# Data set: change in volume per atom and distance to the site's neighbours of copper-doped crystals

The unnamed code was used with HISS to calculate the change in volume per atom and distance to the site's neighbours of the 9 copper-doped crystals tabulated below.

```
crystal    crystal structure                      defect  change in volume (%)  mean distance to neighbours (Å)
GeO2                    Pbcn  Cu-doped, cell of 24 atoms                   0.3                           1.8927
CdO                rock salt  Cu-doped, cell of 32 atoms                  -1.2                           2.2165
NbN                  WC type  Cu-doped, cell of 36 atoms                  -0.5                           2.3061
TiCo2            cubic Laves  Cu-doped, cell of 24 atoms                   1.3                           2.3198
Ba3Al3Ga2           P6_3/mmc  Cu-doped, cell of 32 atoms                  -0.2                           2.5025
NbCr2            cubic Laves  Cu-doped, cell of 24 atoms                   0.3                           2.5306
Ga5Ni                 I4/mcm  Cu-doped, cell of 24 atoms                   1.7                           2.6112
Ti2PdPt9              P4/mmm  Cu-doped, cell of 24 atoms                  -0.7                           2.7039
PdTe2              CdI2 type  Cu-doped, cell of 27 atoms                  -0.5                           2.7220
```

Within this table, distance to the site's neighbours and change in volume per atom show no clear relationship. Cu-doped NbN (2.3061 Å) and Cu-doped TiCo2 (2.3198 Å) are almost matched in distance to the site's neighbours, yet their change in volume per atom differs noticeably, at -0.5 % and 1.3 % respectively.